Calculations with PBE in SIESTA gave the maximum gap near the Fermi level and maximum atomic spin moment of 7 point defects in crystals that contain oxygen, which are listed in the table. Before these calculations, the structures were relaxed with PBEsol.

```
crystal,crystal structure,defect,max. gap near the Fermi level (eV),max. spin moment of an atom (μB)
NbSi2BiO8,I-4m2,"F-doped, cell of 36 atoms",1.13,0.3
ZrHfO4,I4_1md,"Hf vacancy, cell of 23 atoms",2.89,0.6
ZrTiO4,P2/c,"Zr vacancy, cell of 35 atoms",2.78,0.0
ScInCdO4,R3m,"far pair of N dopants, cell of 28 atoms",0.35,0.6
Sc2O3,Ia-3,"Sc vacancy (site 1 of 2), cell of 39 atoms",3.85,0.5
Li7TaO6,R3,16.7% N,2.78,0.7
ScGaIn2O6,R3,"In vacancy (site 1 of 2), cell of 39 atoms",2.05,0.5
```

In this set, the maximum atomic spin moment did not follow the maximum gap near the Fermi level in any clear way. The largest maximum gap near the Fermi level in the table belonged to the Sc vacancy in Sc2O3 (3.85 eV), the smallest to ScInCdO4 (far pair of N dopants) (0.35 eV).